# Crystals of two elements: density and mean nearest-neighbour distance

For 17 crystals of two elements, density and mean nearest-neighbour distance were computed with the unnamed plane-wave code at the HSEsol level and are collected below. Unlike the other columns, the mean atomic mass comes from the formula alone.

| crystal | structure | density (g/cm³) | mean atomic mass (u) | mean nearest-neighbour distance (Å) |
|---|---|---|---|---|
| PbSe | rock salt | 8.4 | 143.1 | 3.05 |
| CdSe | rock salt | 7.2 | 95.7 | 2.81 |
| Pd3Se2 | R32 | 8.7 | 95.4 | 2.51 |
| Nb3Ge | Pm-3n | 8.8 | 87.8 | 2.62 |
| NbAs | I4_1md | 8.2 | 83.9 | 2.59 |
| ZrCo | CsCl type | 7.6 | 75.1 | 2.78 |
| Mo2C | CdI2 type | 9.4 | 68.0 | 2.09 |
| Ti3Sn | Cu3Au type | 6.3 | 65.6 | 2.90 |
| WO3 | P4/nmm | 7.1 | 58.0 | 1.80 |
| Al5Pt | I4/mcm | 5.5 | 55.0 | 2.59 |
| Cu3N | ReO3 type | 6.3 | 51.2 | 1.89 |
| Y2O3 | R-3c | 5.3 | 45.2 | 2.22 |
| AlNi | CsCl type | 6.2 | 42.8 | 2.46 |
| Al5Pd | I4/mcm | 4.0 | 40.2 | 2.59 |
| Al5Rh | I4/mcm | 4.1 | 39.6 | 2.54 |
| V2C | CdI2 type | 6.1 | 38.0 | 1.99 |
| Al5Cu | I4/mcm | 3.4 | 33.1 | 2.57 |

With 9.4 g/cm³, the density of Mo2C is the highest in the set. At the other end, Al5Cu has 3.4 g/cm³. Crystals with a higher density tend to have a higher mean atomic mass as well. This does not hold for Mo2C and CdSe: Mo2C has the higher density (9.4 g/cm³ against 7.2 g/cm³), but its mean atomic mass is lower (68.0 u against 95.7 u). CdSe is less dense than Mo2C despite its heavier atoms because each atom takes up more room, 22.15 Å³ against 12.06 Å³. Density is mean atomic mass divided by volume per atom, so the larger volume accounts for the difference.